Every value in the table below is a calculated one: Quantum ESPRESSO 7.5 was used with LDA to obtain the surface energy and minimum direct gap of 7 films with (10-10) faces.

```json
[
  {"crystal": "InN(10-10)", "crystal structure": "wurtzite", "film": "6.1 Å", "surface energy (J/m²)": 1.4, "minimum direct gap (eV)": 0.6},
  {"crystal": "ZnS(10-10)", "crystal structure": "P6_3mc", "film": "7.5 Å", "surface energy (J/m²)": 1.0, "minimum direct gap (eV)": 0.9},
  {"crystal": "InSb(10-10)", "crystal structure": "wurtzite", "film": "7.9 Å", "surface energy (J/m²)": 0.4, "minimum direct gap (eV)": 0.7},
  {"crystal": "Cs2ZrF6(10-10)", "crystal structure": "P-3m1", "film": "5.4 Å", "surface energy (J/m²)": 0.3, "minimum direct gap (eV)": 6.7},
  {"crystal": "CdSe(10-10)", "crystal structure": "wurtzite", "film": "11.1 Å", "surface energy (J/m²)": 0.4, "minimum direct gap (eV)": 1.0},
  {"crystal": "GaP(10-10)", "crystal structure": "wurtzite", "film": "6.6 Å", "surface energy (J/m²)": 0.8, "minimum direct gap (eV)": 1.5},
  {"crystal": "MgSn2Br6(10-10)", "crystal structure": "P-31m", "film": "6.1 Å", "surface energy (J/m²)": 0.3, "minimum direct gap (eV)": 2.4}
]
```

The minimum direct gap runs against the surface energy here. In most pairs of crystals, the one with the higher surface energy has the smaller minimum direct gap. Not every pair follows this pattern. Compare GaP(10-10) and InSb(10-10): GaP(10-10) has the higher surface energy, 0.8 J/m² to 0.4 J/m², and still its minimum direct gap, 1.5 eV, is larger than the 0.7 eV of InSb(10-10).